For 6 crystals of space group F-43m, the table gives the transverse speed of sound, volume per atom, bulk modulus and Young's modulus as calculated with LDA in the unnamed plane-wave code.

| crystal | transverse speed of sound (km/s) | volume per atom (Å³) | bulk modulus (GPa) | Young's modulus (GPa) |
|---|---|---|---|---|
| TiNi5 | 3.6 | 10.951 | 237.11 | 292.9 |
| MnCoRhGe | 2.8 | 12.142 | 236.90 | 213.2 |
| Si7SnC8 | 6.5 | 10.760 | 215.52 | 401.6 |
| MgZnAl4O8 | 5.0 | 9.192 | 210.12 | 274.2 |
| MgZnIn4O8 | 3.1 | 12.341 | 158.18 | 167.0 |
| Si7Ge8Sn | 3.5 | 21.560 | 79.82 | 132.9 |

Si7Ge8Sn tops the table in volume per atom with 21.560 Å³, while MgZnAl4O8 is at the bottom with 9.192 Å³. A higher Young's modulus tends to go with a smaller volume per atom. Compare TiNi5 and MgZnAl4O8: the Young's modulus of TiNi5 is higher (292.9 GPa against 274.2 GPa), but its volume per atom is larger (10.951 Å³ against 9.192 Å³).